The minimum direct gap and formation energy of crystals that contain zinc from calculation

For 13 crystals that contain zinc, the minimum direct gap and formation energy listed in the table are results of calculations carried out with the unnamed code at the r2SCAN level.

```
crystal             minimum direct gap (eV)  formation energy (eV/atom)
Zn3PbTe4 (P6_3mc)                       1.5                       −0.43
Zn3HgTeS3 (Cm)                          0.4                       −0.63
Zn5CdTe6 (P31m)                         1.6                       −0.56
Zn5Cd2S7 (R3m)                          2.0                       −0.92
ZnCd2Te3 (Imm2)                         1.3                       −0.56
Zn2CdSeS2 (Cmc2_1)                      2.0                       −0.90
ZnO (R3m)                               1.2                       −1.63
ZnCd2S3 (C2)                            1.8                       −0.87
MgZnO2 (Pmn2_1)                         2.4                       −2.22
ZnP2 (Pna2_1)                           2.0                       −0.33
Zn2GaAgTe4 (I-42m)                      1.2                       −0.45
ZnCdO2 (P-6m2)                          0.5                       −1.26
ZnAu2SiS4 (I-42m)                       0.8                       −0.41
```

The formation energy spans the range from −2.22 eV/atom for MgZnO2 to −0.33 eV/atom for ZnP2. Across the table, the formation energy and the minimum direct gap appear largely unrelated. For the 3 crystals that contain oxygen, the mean formation energy comes to −1.70 eV/atom, and for the remaining crystals to −0.61 eV/atom.